### Crystals that contain magnesium: band gap, effective electron mass and effective hole mass

For 18 crystals that contain magnesium, the band gap, effective electron mass and effective hole mass given here were calculated with GLLB-SC, using GPAW. Relaxation of the crystal structures had been carried out beforehand with PBEsol.

\begin{tabular}{lrrrr}
\hline
crystal & structure & band gap (eV) & electron mass (mₑ) & hole mass (mₑ) \\
\hline
MgS & wurtzite & 6.305 & 0.309 & 0.8 \\
CaMg3H8 & Immm & 5.812 & 0.690 & 1.1 \\
MgZnSe2 & Fd-3m & 1.259 & 0.251 & 0.6 \\
Ca2MgC3N6 & C2/m & 6.609 & 0.634 & 1.1 \\
MgBeHg2S4 & P3m1 & 1.080 & 0.214 & 0.5 \\
MgZnSeS & R3m & 3.420 & 0.184 & 0.4 \\
MgHgSnSe2S2 & C2 & 2.522 & 0.243 & 0.5 \\
MgZn2Be2O5 & Cm & 4.548 & 0.434 & 1.9 \\
Mg2Cd4Te3Se3 & P3m1 & 1.375 & 0.141 & 0.3 \\
Mg3CdH6F2 & Amm2 & 5.299 & 0.634 & 1.2 \\
MgCdSe2 & P3m1 & 2.697 & 0.169 & 0.5 \\
Mg5Te4Se & I-4 & 4.490 & 0.212 & 0.6 \\
Mg3Te2Se & I-4m2 & 4.232 & 0.248 & 0.6 \\
MgZn2CdSe4 & Cm & 2.422 & 0.144 & 0.4 \\
BaMg2Sb2 & P-3m1 & 1.798 & 0.344 & 0.3 \\
MgZnSe2 & R3m & 2.966 & 0.164 & 0.4 \\
Mg3Zn2CdTe6 & Cm & 2.352 & 0.136 & 0.3 \\
Mg4ZnCdAs4 & Pm & 1.208 & 0.085 & 0.4 \\
\hline
\end{tabular}

For most pairs of crystals in the table, the one with the larger band gap also has the larger effective hole mass. One departure from this pattern concerns MgZnSeS and MgZnSe2 (Fd-3m). The band gap of MgZnSeS is larger (3.420 eV against 1.259 eV), while its effective hole mass is smaller (0.4 mₑ against 0.6 mₑ). The band gap hardly distinguishes MgZn2Be2O5 (4.548 eV) from Mg5Te4Se (4.490 eV), whereas the effective hole mass does, being 1.9 mₑ for the former and 0.6 mₑ for the latter. At the upper end of the band gap values stands Ca2MgC3N6, with 6.609 eV. At the lower end stands MgBeHg2S4, with 1.080 eV.